For 14 crystals of space group P4/nmm, the table reports densities of states near the Fermi level as obtained from calculations with PBEsol. These calculations were carried out in FLEUR. All calculations start from structures that had been relaxed with r2SCAN. The mean atomic mass is included for reference. It is obtained from the formula rather than computed.

| crystal | mean atomic mass (u) | DOS within 0.2 eV of the Fermi level (states/eV per atom) |
|---|---|---|
| TaAu | 189 | 1.017 |
| TaAg | 144 | 0.817 |
| TaCu | 122 | 0.919 |
| LaPd2Sb2 | 119 | 0.379 |
| NaPbSb | 117 | 0.191 |
| Cd2TeSe | 108 | 0.356 |
| TaRuN | 99 | 0.707 |
| Nb2Pd | 97 | 0.841 |
| PdMoGe | 92 | 0.635 |
| CdHgO2 | 86 | 0.140 |
| HfVSi | 86 | 0.453 |
| Ti2Pd | 67 | 1.374 |
| TiVGe | 57 | 0.555 |
| NbSiC | 44 | 0.464 |

The density of states near the Fermi level ranges from 0.140 states/eV per atom for CdHgO2 to 1.374 states/eV per atom for Ti2Pd. The mean atomic mass varies without a clear dependence on the density of states near the Fermi level. Consider the series TaCu 0.919 states/eV per atom, TaAg 0.817 states/eV per atom, TaAu 1.017 states/eV per atom, in which one element descends a group of the periodic table. The density of states near the Fermi level follows no single direction from member to member. The 4 crystals that contain tantalum have a mean density of states near the Fermi level of 0.865 states/eV per atom. The remaining crystals average 0.539 states/eV per atom.